## Sheets that contain oxygen: electron affinity and band gap

The table holds electron affinity and band gap for 8 sheets that contain oxygen. The values come from PBE0@PBE calculations run in GPAW. All calculations use structures relaxed earlier with r2SCAN.

```
crystal,electron affinity (eV),band gap (eV)
HfSnO3,1.124,5.44
CdMoTeO6,3.894,5.37
ZnMoTeO6,3.887,5.19
CdMoSeO6,4.253,5.79
HfGeO3,2.084,4.78
BiBrO,4.274,4.05
SbBrO,4.395,3.29
BiSbBr2O2,4.353,3.35
```

Band gap ranges from 3.29 eV for SbBrO to 5.79 eV for CdMoSeO6. On the whole, as electron affinity rises, band gap falls, with some departures. CdMoSeO6 and HfGeO3 do not fit. The electron affinity is larger for CdMoSeO6 (4.253 eV against 2.084 eV), while the band gap of CdMoSeO6 is larger (5.79 eV against 4.78 eV).